### A survey of mean nearest-neighbour distances in crystals of space group P3m1

Listed below are 18 crystals of space group P3m1 together with their mean nearest-neighbour distances, as calculated with PBE+D3(BJ) in VASP. The mean atomic mass is not a result of the calculations. It follows directly from the chemical formula.

| crystal | mean atomic mass (u) | mean nearest-neighbour distance (Å) |
|---|---|---|
| In2CuAu3SnBi2 | 157.9 | 2.761 |
| BiAsTe2 | 134.8 | 2.947 |
| HgPb2TeS2 | 134.5 | 2.765 |
| Re2TeSe3 | 122.8 | 2.549 |
| Re2TeSe2S | 115.0 | 2.511 |
| TaNbTe2Se2 | 114.5 | 2.658 |
| HfNbTe2Se2 | 114.1 | 2.698 |
| GaCuSb2Te5 | 112.8 | 2.893 |
| ZrHfPtSe6 | 104.3 | 2.622 |
| WMo3TeSe7 | 96.0 | 2.547 |
| NbMoTeSe3 | 92.2 | 2.595 |
| TiPbN2 | 70.8 | 2.015 |
| V2Pt2TeS7 | 70.3 | 2.419 |
| ZrSnSeS3 | 64.2 | 2.596 |
| ZrSn3SeS7 | 62.6 | 2.586 |
| NbSnS4 | 56.6 | 2.520 |
| Ge3SeS5 | 50.8 | 2.435 |
| Na2Al2Se3S | 46.1 | 2.380 |

- In this set, no crystal exceeds BiAsTe2 in mean nearest-neighbour distance (2.947 Å), and none falls below TiPbN2 (2.015 Å).
- Crystals with a larger mean nearest-neighbour distance mostly show a higher mean atomic mass too, even if a few do not follow this pattern.
- Compare ZrSnSeS3 with Re2TeSe2S. Although ZrSnSeS3 has the larger mean nearest-neighbour distance (2.596 Å versus 2.511 Å), its mean atomic mass of 64.2 u is lower than that of Re2TeSe2S, which is 115.0 u.
- A further exception involves GaCuSb2Te5 and Re2TeSe3: GaCuSb2Te5 has the larger mean nearest-neighbour distance (2.893 Å against 2.549 Å), yet its mean atomic mass is lower than that of Re2TeSe3 (112.8 u against 122.8 u).
- It is instructive to look at Re2TeSe3 and NbSnS4. Their mean nearest-neighbour distance hardly differs (2.549 Å, 2.520 Å), but the mean atomic mass of Re2TeSe3 is 122.8 u and that of NbSnS4 is 56.6 u.

A word of caution is in order. Such calculations do not establish that all of these crystals can be made, and some exist only on paper.